# Calculated substitution energy and distance to the site's neighbours for zinc-doped crystals that contain phosphorus

Below are 9 zinc-doped crystals that contain phosphorus. For each one, the table shows the substitution energy and distance to the site's neighbours that come out of our SevenNet-0 calculations in SevenNet.

```
crystal      crystal structure                      defect  substitution energy (eV)  mean distance to neighbours (Å)
Ga2InAs2P                 P3m1  Zn-doped, cell of 24 atoms                      -0.2                           2.4257
In7As6P                     R3  Zn-doped, cell of 28 atoms                      -0.1                           2.5079
AlGa4In3P8                  Pm  Zn-doped, cell of 32 atoms                       0.4                           2.4038
Al2B3P5                    R3m  Zn-doped, cell of 30 atoms                       0.5                           2.2819
AlP                zinc blende  Zn-doped, cell of 54 atoms                       0.8                           2.3941
Al2GaInAsP3                 Cm  Zn-doped, cell of 48 atoms                       0.8                           2.4116
GaAlP2                    P3m1  Zn-doped, cell of 36 atoms                       0.9                           2.3949
Al3Ga2AsP4                 R3m  Zn-doped, cell of 30 atoms                       0.9                           2.3997
Al2In2PN3                 Pmm2  Zn-doped, cell of 32 atoms                       1.4                           2.1048
```

Zn-doped In7As6P has the largest distance to the site's neighbours in the table, 2.5079 Å, and Zn-doped Al2In2PN3 has the smallest, 2.1048 Å. If we compare any two crystals, the one with the larger distance to the site's neighbours most often has the lower substitution energy.

Not every pair follows it. Zn-doped Al3Ga2AsP4 has a distance to the site's neighbours of 2.3997 Å and Zn-doped Al2B3P5 one of 2.2819 Å, but the substitution energy of Zn-doped Al3Ga2AsP4 is 0.9 eV, which is higher than the 0.5 eV of Zn-doped Al2B3P5. The 4 crystals that contain arsenic have a mean distance to the site's neighbours of 2.4362 Å, and the others have one of 2.3159 Å. We treat all defects as neutral, and we take their energies for atoms exchanged with the pure elements.